This table holds elastic constant C11, elastic constant C12, shear modulus and volume per atom for 14 crystals of space group P4/mmm. The values come from MACE-MPA-0 calculations in MACE.

| crystal | C11 (GPa) | C12 (GPa) | shear modulus (GPa) | volume per atom (Å³) |
|---|---|---|---|---|
| Fe2PdRh | 275 | 58.3 | 66 | 13.81 |
| RbLaSn2O6 | 256 | 74.2 | 84 | 13.99 |
| Sr3Ru2SnO9 | 250 | 110.0 | 69 | 13.06 |
| La2ScInO6 | 260 | 135.0 | 75 | 14.02 |
| Fe6CoPt5 | 297 | 166.9 | 90 | 13.67 |
| Al4CuAg | 126 | 33.3 | 20 | 18.41 |
| Mg6Zn2BN | 114 | 23.0 | 30 | 16.74 |
| FeCoNi2 | 276 | 173.0 | 98 | 11.22 |
| TiTaAl2 | 285 | 73.4 | 65 | 16.45 |
| TaAl5Rh4 | 328 | 133.2 | 96 | 14.13 |
| La3Ti2AlO9 | 339 | 136.5 | 92 | 11.97 |
| Mg5ZnSe6 | 121 | 34.0 | 41 | 20.59 |
| Ti2CuRh | 152 | 146.4 | 25 | 14.70 |
| KNaAu2 | 22 | 16.8 | 10 | 27.00 |

- Where the volume per atom is larger, the elastic constant C12 is mostly lower.
- Compare Ti2CuRh and Fe2PdRh: the volume per atom is 14.70 Å³ against 13.81 Å³, the elastic constant C12 146.4 GPa against 58.3 GPa, so Ti2CuRh combines a larger volume per atom with an elastic constant C12 that is higher.
- The elastic constant C12 averages 132.7 GPa over the 3 crystals that contain iron and 83.3 GPa over all others.
- Fe2PdRh (13.81 Å³) and Fe6CoPt5 (13.67 Å³) nearly match in volume per atom. In elastic constant C12 they differ clearly, 58.3 GPa against 166.9 GPa.
- The highest elastic constant C12 belongs to FeCoNi2, the lowest to KNaAu2.